Calculated effective hole mass, bulk modulus and minimum direct gap of crystals that contain silver

Here we present effective hole mass, bulk modulus and minimum direct gap for 10 crystals that contain silver, all calculated with GFN1-xTB in tblite 0.8.0.

```
crystal	hole mass (mₑ)	bulk modulus (GPa)	minimum direct gap (eV)
Ag3AuCl4 (P-43m)	1.73	43.15	1.893
NaAg3I4 (P-43m)	0.73	33.98	2.886
NaAg4I5 (C2/m)	0.49	47.35	2.142
Cu3AgBr4 (P-43m)	2.31	47.55	2.099
Ag3BrCl2 (Immm)	0.95	58.53	2.142
Ag5AuCl6 (R3)	1.96	42.12	2.080
CuAgHgI4 (P222)	1.57	17.37	2.944
Ag2ICl (R-3m)	0.51	55.46	1.503
NaAg3Cl4 (P-43m)	2.12	30.38	3.152
AgBr (zinc blende)	1.14	37.57	2.607
```

In this set, the bulk modulus spans 17.37 GPa (CuAgHgI4) to 58.53 GPa (Ag3BrCl2). Crystals with a higher bulk modulus tend to have a smaller minimum direct gap. An exception appears for Ag3BrCl2 and Ag3AuCl4, where Ag3BrCl2 has the higher bulk modulus (58.53 GPa against 43.15 GPa) but a larger minimum direct gap (2.142 eV against 1.893 eV).